**Table of mean nearest-neighbour distance and density, crystals that contain bismuth**

Calculations with PET-MAD-S 1.6 in UPET gave the mean nearest-neighbour distance and density shown here. The set covers 8 crystals that contain bismuth.

```
crystal,structure,mean nearest-neighbour distance (Å),density (g/cm³)
Y3BiCl12,Im-3m,2.6338,2.50
YBi3Cl12,Im-3m,2.6709,3.05
NaBiTeSe,R3m,3.0400,6.06
LuIn2Bi2As,P-6m2,2.7675,6.89
TlBiTe2,R-3m,3.2359,7.78
AlBiO3,R3m,1.9405,8.45
InBi2N3,P-3m1,2.4648,10.48
Ni2AuBi,Heusler,2.7360,13.78
```

The density is highest for Ni2AuBi and lowest for Y3BiCl12. The two values are 13.78 g/cm³ and 2.50 g/cm³. In this set, the mean nearest-neighbour distance does not follow the density.